The following table holds the defect formation energy, outward shift of the neighbours and maximum shift of a host atom of 10 point defects in crystals that contain tellurium. The values come from calculations in VASP 6.6.1 with rev-vdW-DF2.

```
crystal      crystal structure                                            defect  defect formation energy (eV)  mean outward shift of neighbours (Å)  max. shift of a host atom (Å)
TiMoTe2Se2                P3m1               Se-on-Mo antisite, cell of 24 atoms                           3.9                                 0.183                          0.241
MoTeS                     P3m1        Mo vacancy (site 2 of 4), cell of 35 atoms                           3.8                                -0.006                          0.193
PtGeSb2Te5                P3m1        Sb vacancy (site 2 of 2), cell of 35 atoms                          -0.4                                -0.114                          0.202
GeSb2Te2Se2                R3m       Sb vacancy (next to 6 Se), cell of 27 atoms                           1.1                                 0.047                          0.359
NbW3Te8                     Pm        Te vacancy (site 8 of 8), cell of 23 atoms                           2.1                                 0.140                          0.208
NiTe2                CdI2 type                      Ni vacancy, cell of 26 atoms                           1.2                                 0.128                          0.131
WMoTeS3                   P3m1               Mo-on-Te antisite, cell of 24 atoms                           3.4                                -0.083                          0.100
W2Mo2Te7S                   Pm        Te vacancy (site 6 of 7), cell of 23 atoms                           2.6                                -0.084                          0.125
MoTe2                 P6_3/mmc               Mo-on-Te antisite, cell of 24 atoms                           3.8                                -0.155                          0.157
WMoTe2S2                  P3m1  W-on-S antisite (next to 3 Mo), cell of 24 atoms                           5.9                                -0.126                          0.143
```

Within this table, knowing the maximum shift of a host atom of a crystal does not indicate its defect formation energy. Of all entries, the W-on-S antisite in WMoTe2S2 has the highest defect formation energy (5.9 eV) and the Sb vacancy in PtGeSb2Te5 the lowest defect formation energy (-0.4 eV).